Calculated degree of spin polarisation near the Fermi level, net spin moment per atom and Fermi velocity of crystals that contain vanadium

For 7 crystals that contain vanadium, the degree of spin polarisation near the Fermi level, net spin moment per atom and Fermi velocity were calculated with SCAN, using VASP 6.6.1. The results are given in the table below. The geometries used here come from a relaxation carried out beforehand with PBEsol.

| crystal | degree of spin polarisation (%) | net moment per atom (μB) | mean Fermi velocity (×10⁵ m/s) |
|---|---|---|---|
| VSe (wurtzite) | 100 | 1.50 | 3.6 |
| VCrBi2 (P-3m1) | 38 | 1.25 | 3.8 |
| CsVO2 (P4/mmm) | 57 | 0.71 | 2.8 |
| VAgTe2 (R-3m) | 86 | 0.53 | 2.2 |
| KVO2 (P4/mmm) | 100 | 0.50 | 2.0 |
| RbVO2 (P4/mmm) | 100 | 0.50 | 1.9 |
| VPt3 (I4/mmm) | 34 | 0.25 | 3.9 |

The table shows a tendency for the degree of spin polarisation near the Fermi level to be lower in crystals whose Fermi velocity is higher. An exception is found in VSe and VAgTe2: although the Fermi velocity of VSe is higher (3.6 ×10⁵ m/s against 2.2 ×10⁵ m/s), its degree of spin polarisation near the Fermi level is higher than that of VAgTe2 (100 % against 86 %). For the 3 crystals that contain oxygen, the Fermi velocity averages 2.2 ×10⁵ m/s. The other crystals average 3.4 ×10⁵ m/s.